# Defect formation energy and gap between filled and empty levels of point defects in crystals that contain oxygen

For 13 point defects in crystals that contain oxygen, the defect formation energy and gap between filled and empty levels given below were obtained from PBE calculations performed with Quantum ESPRESSO 7.5.

```
crystal	crystal structure	defect	defect formation energy (eV)	gap between filled and empty levels (eV)
ZrHf2TiO8	Cm	Ti-on-Hf antisite (site 1 of 2), cell of 36 atoms	1.5	2.79
Li6ZnO4	P4_2/nmc	O vacancy, cell of 43 atoms	5.2	2.58
MgZnO2	Cmmm	O vacancy (site 2 of 2), cell of 31 atoms	4.5	2.09
Ta3NbO10	Amm2	O vacancy (site 1 of 6), cell of 27 atoms	6.1	0.74
KAlMo2O8	P-3m1	Mo interstitial, cell of 37 atoms	4.6	0.46
LaYO3	Cm	O vacancy (site 1 of 9), cell of 29 atoms	6.1	0.38
YNbO4	P2/c	H interstitial, cell of 25 atoms	1.7	0.10
CdO	zinc blende	Cd interstitial, cell of 33 atoms	3.5	0.00
KBe2BO3F2	R32	K vacancy, cell of 35 atoms	6.2	0.00
InCu7O4	C2/m	Cu vacancy (site 3 of 4), cell of 23 atoms	0.3	0.00
AlGa2InO6	R3	Ga vacancy (site 1 of 2), cell of 39 atoms	8.8	0.00
Li2HfWO6	R3	Hf vacancy, cell of 39 atoms	15.7	0.00
ZrO2	fluorite	Li interstitial, cell of 25 atoms	1.8	0.00
```

The defect formation energy and the gap between filled and empty levels appear to be unrelated in this table. The energies of the neutral defects studied here correspond to the exchange of atoms with the pure elements.